Here we turn to 18 crystals of two elements, whose elastic constant C13, Poisson's ratio, transverse speed of sound and longitudinal speed of sound were calculated with r2SCAN+rVV10. All calculations were made in the unnamed plane-wave code, and the table below sets out the results.

```
crystal	C13 (GPa)	Poisson's ratio	transverse speed of sound (km/s)	longitudinal speed of sound (km/s)
In2S3 (R-3c)	57.81	0.3530	2.39	5.0
LaPd5 (P6/mmm)	109.58	0.3494	2.19	4.6
CaPd5 (P6/mmm)	96.03	0.3144	2.53	4.9
In2O3 (R-3)	82.65	0.3025	3.08	5.8
Sc2O3 (R-3c)	122.23	0.2987	4.77	8.9
BaO2 (I4/mmm)	35.12	0.2827	2.69	4.9
Bi5Sb3 (R3m)	24.10	0.2722	1.53	2.7
Al2S3 (R-3c)	58.77	0.2645	4.56	8.1
SrO2 (I4/mmm)	41.65	0.2623	3.27	5.8
Ge3Pb (P-4m2)	38.92	0.2601	2.19	3.8
Al2O3 (R-3c)	122.58	0.2352	6.46	11.0
Al2O3 (R-3)	79.66	0.2269	6.12	10.3
Ge3Sn (P-4m2)	42.90	0.2267	2.78	4.7
WB2 (P6_3/mmc)	202.85	0.2173	4.36	7.2
SiGe3 (P-4m2)	50.60	0.2027	3.57	5.8
GeTe (R3m)	20.50	0.1929	2.16	3.5
TaB2 (P6_3/mmc)	144.25	0.1736	4.64	7.4
VB2 (P6_3/mmc)	122.54	0.1583	7.10	11.1
```

On the whole, the elastic constant C13 is higher where the longitudinal speed of sound is higher. This is a tendency, not a strict law. SrO2 is an exception: its longitudinal speed of sound is higher than that of LaPd5 (5.8 km/s against 4.6 km/s), yet its elastic constant C13 is lower, 41.65 GPa against 109.58 GPa. The highest elastic constant C13 in the table belongs to WB2 (202.85 GPa), the lowest to GeTe (20.50 GPa). It is useful to split the table. The 3 crystals that contain boron average 156.55 GPa in elastic constant C13, while the others average 65.54 GPa.